Listed: formation energy and density of states near the Fermi level of 15 crystals that contain copper. All values were calculated with r2SCAN-L in VASP.

| crystal | formation energy (eV/atom) | DOS within 0.2 eV of the Fermi level (states/eV per atom) |
|---|---|---|
| Sc3AlCu2 (P4/mmm) | -0.3453 | 0.632 |
| Ti3AlCu2 (P4/mmm) | -0.1767 | 1.057 |
| TiCu3 (Fm-3m) | -0.0515 | 0.782 |
| TiCu4Ir (F-43m) | -0.1688 | 0.808 |
| SrCuO2 (P4/mmm) | -1.8978 | 0.186 |
| NiCu3 (I4/mmm) | 0.0168 | 0.465 |
| CaCu2Sn2 (C2/m) | -0.3092 | 0.372 |
| In3Cu2 (P-3m1) | 0.0369 | 0.373 |
| V7Cu (Im-3m) | 0.0581 | 1.410 |
| AlCu3 (I4/mmm) | -0.1781 | 0.319 |
| Nb3AlCu2 (P4/mmm) | -0.0722 | 0.669 |
| Al4Ni3Cu (Cmmm) | -0.5603 | 0.323 |
| La2CuO4 (I4/mmm) | -2.8487 | 0.120 |
| Al2Cu (I4/mmm) | -0.0843 | 0.341 |
| Lu2CuO4 (I4/mmm) | -2.8267 | 0.100 |

A higher density of states near the Fermi level tends to go with a higher formation energy, though not in every case. Against the tendency, the formation energy of Ti3AlCu2 is lower than that of In3Cu2 (-0.1767 eV/atom against 0.0369 eV/atom), although Ti3AlCu2 has the higher density of states near the Fermi level (1.057 states/eV per atom against 0.373 states/eV per atom).